I calculated the band gaps of 10 crystals that contain scandium with RPBE, using GPAW, and put the results in the table below. All geometries had been relaxed with PBEsol before I ran these calculations. The mean atomic mass isn't a calculated result. It follows directly from the formula.

```
crystal	band gap (eV)	mean atomic mass (u)
ScAlN2 (C2/m)	0.822	24.99
Sc2Al3GaN6 (C2/m)	1.739	27.05
MgSc2C2 (P-3m1)	0.000	27.65
MgSc (CsCl type)	0.000	34.63
Y2Sc3AlN6 (Cm)	0.403	35.31
ScTiSb2O6 (Pmm2)	0.000	43.23
La2ScAlO6 (Fm-3m)	3.323	44.58
ScFe2BiO6 (R3)	0.000	46.16
Ba2ScTaO6 (Pmm2)	1.257	59.66
ScTaSbP (P-6m2)	0.000	94.66
```

For these entries the mean atomic mass and the band gap look unrelated, at least without a clear trend one way or the other. Averaged over the 4 crystals that contain aluminium, the band gap is 1.572 eV. For the rest it is 0.209 eV.